### Computed mean nearest-neighbour distance and lattice thermal conductivity at 300 K of selected crystals that contain aluminium

The table below gives the mean nearest-neighbour distance and lattice thermal conductivity at 300 K of 8 crystals that contain aluminium, all calculated with r2SCAN in the unnamed plane-wave code.

```
crystal             mean nearest-neighbour distance (Å)  lattice thermal conductivity at 300 K (W/(m K))
GaAl3N4 (P6_3mc)                                   1.90                                           126.21
Al5GaN6 (P3m1)                                     1.90                                           141.40
Ga3AlN4 (R3m)                                      1.92                                           128.01
Al2In3N5 (I-4m2)                                   2.03                                            58.17
Al5GaP6 (P3m1)                                     2.37                                            55.23
Al2Se3 (I4_1md)                                    2.37                                             3.73
AlGa2SbAs2 (P3m1)                                  2.49                                            26.09
AlGaIn2Sb4 (P-4m2)                                 2.72                                            14.85
```

A larger mean nearest-neighbour distance generally goes with a lower lattice thermal conductivity at 300 K in this table, with some exceptions. One exception is AlGa2SbAs2: its mean nearest-neighbour distance of 2.49 Å is larger than the 2.37 Å of Al2Se3, but its lattice thermal conductivity at 300 K, 26.09 W/(m K), is higher than that of Al2Se3, 3.73 W/(m K). No crystal in the table exceeds the lattice thermal conductivity at 300 K of Al5GaN6, which is 141.40 W/(m K), and none falls below that of Al2Se3, which is 3.73 W/(m K).